# Calculated volume per atom and density of crystals of space group P3m1 that contain oxygen

This entry collects volume per atom and density for 15 crystals of space group P3m1 that contain oxygen. The values come from LDA calculations carried out in the unnamed code. Mean atomic masses are taken from the chemical formula rather than from the calculations.

| crystal | volume per atom (Å³) | mean atomic mass (u) | density (g/cm³) |
|---|---|---|---|
| AlAgO2 | 11.834 | 41.71 | 5.85 |
| NaGaO2 | 12.658 | 31.18 | 4.09 |
| LaAgSO | 20.819 | 73.71 | 5.88 |
| GaAgO2 | 12.636 | 52.40 | 6.89 |
| InAgO2 | 15.416 | 63.67 | 6.86 |
| Rb2KNb3O9 | 12.761 | 42.18 | 5.49 |
| Ta2SeO3 | 13.815 | 81.48 | 9.79 |
| CaZnO2 | 13.825 | 34.36 | 4.13 |
| ScAgO2 | 14.325 | 46.21 | 5.36 |
| MnCdO2 | 13.762 | 49.84 | 6.01 |
| CdNiO2 | 12.662 | 50.78 | 6.66 |
| MgZnO2 | 11.385 | 30.42 | 4.44 |
| Zn5CdS3O3 | 15.514 | 48.62 | 5.20 |
| SiGe3O8 | 19.418 | 31.16 | 2.67 |
| Mg2ZnCdO4 | 12.369 | 36.30 | 4.87 |

There is a broad tendency for the mean atomic mass and the density to rise together, with some exceptions. Zn5CdS3O3 does not follow this pattern: its mean atomic mass is higher than that of AlAgO2 (48.62 u against 41.71 u), yet its density is lower (5.20 g/cm³ against 5.85 g/cm³). The lower density of Zn5CdS3O3 compared with AlAgO2, despite its heavier atoms, comes from its larger volume per atom, 15.514 Å³ against 11.834 Å³. As density is mean atomic mass over volume per atom, this accounts for the difference. Likewise, NaGaO2 has a higher mean atomic mass than MgZnO2 (31.18 u and 30.42 u respectively), although its density, 4.09 g/cm³, is lower than the 4.44 g/cm³ found for MgZnO2. Density is mean atomic mass over volume per atom. For NaGaO2 the volume per atom is 12.658 Å³ and for MgZnO2 it is 11.385 Å³, and this difference outweighs the heavier atoms of NaGaO2, which is why NaGaO2 is the less dense of the pair.